Comparing crystals with the cubic perovskite structure by densities of states near the Fermi level

For 11 crystals with the cubic perovskite structure, the table gives the densities of states near the Fermi level as calculated with WC. The calculations were run in FLEUR. Before these calculations, the structures had been relaxed with a different method, r2SCAN. The mean atomic mass in the table is not a result of the calculations. It follows directly from the chemical formula.

```
crystal,DOS within 0.2 eV of the Fermi level (states/eV per atom),mean atomic mass (u)
SrVO3,0.33,37.3
LaNiO3,0.30,49.1
LaCoO3,0.85,49.2
LaCuO3,0.23,50.1
LaAgO3,0.18,59.0
NiBiO3,0.37,63.1
KTaS3,0.35,63.2
SrPbO3,0.23,68.6
LaAuO3,0.16,76.8
BaBiO3,0.16,78.9
KTaSe3,0.42,91.4
```

In the series LaCuO3 0.23 states/eV per atom, LaAgO3 0.18 states/eV per atom, LaAuO3 0.16 states/eV per atom, only one element changes, moving down a group of the periodic table, and the density of states near the Fermi level falls at each step. There is no clear connection here between the density of states near the Fermi level and the mean atomic mass.